# Results for crystals of space group P4/mmm that contain iridium: product of resistivity and mean free path, longitudinal speed of sound and Drude plasma energy

The table lists product of resistivity and mean free path, longitudinal speed of sound and Drude plasma energy for 10 crystals of space group P4/mmm that contain iridium, calculated with r2SCAN in the unnamed plane-wave code.

```
crystal  resistivity × mean free path (×10⁻¹⁶ Ω m²)  longitudinal speed of sound (km/s)  Drude plasma energy (eV)
AgIr2W                                          6.5                                4.47                     7.157
Ta2IrW                                         10.8                                4.62                     5.065
Al2CuIr                                        13.1                                5.59                     5.659
IrRu                                            3.9                                6.23                    10.120
NbAl2Ir                                        11.4                                5.66                     5.500
NbCu2Ir                                         7.3                                4.71                     5.566
TiIr2W                                          7.7                                5.17                     6.540
NiAgIr2                                         5.4                                4.72                     6.700
Al2RhIr                                        20.1                                5.93                     4.503
NiIr3                                           4.9                                5.47                     7.753
```

In this table, product of resistivity and mean free path and longitudinal speed of sound show no clear relation to each other. In longitudinal speed of sound, the table spans from AgIr2W, at 4.47 km/s, up to IrRu, at 6.23 km/s.